**Table of densities of states near the Fermi level for crystals that contain boron**

The following table collects the calculated densities of states near the Fermi level of 13 crystals that contain boron. The calculations were carried out in SIESTA at the LDA level. The crystal structures had previously been relaxed with PBE. Mean atomic masses are included for reference. They are fixed by the formula and are not calculated quantities.

| crystal | structure | DOS within 0.2 eV of the Fermi level (states/eV per atom) | mean atomic mass (u) |
|---|---|---|---|
| CoNi3B2 | Fmm2 | 0.78 | 42.8 |
| TiNbB2 | Amm2 | 0.41 | 40.6 |
| CrWB8 | C2/m | 0.12 | 32.2 |
| MnB | Pnma | 0.67 | 32.9 |
| AlInB2As4 | R3m | 0.06 | 57.9 |
| ScBN2 | C2/m | 0.14 | 20.9 |
| Co2B | I4/mcm | 1.13 | 42.9 |
| Sc3CoBC3 | Cm | 0.46 | 30.1 |
| FeNi3B2 | Fmm2 | 0.82 | 42.3 |
| FeCo3B2 | Fmm2 | 1.12 | 42.4 |
| CoNi2PtB2 | Fmm2 | 0.68 | 65.5 |
| ZrIr3B2 | P6/mmm | 0.39 | 114.9 |
| Mo3B2 | P4/mbm | 0.54 | 61.9 |

No systematic dependence of the mean atomic mass on the density of states near the Fermi level can be discerned among the crystals listed.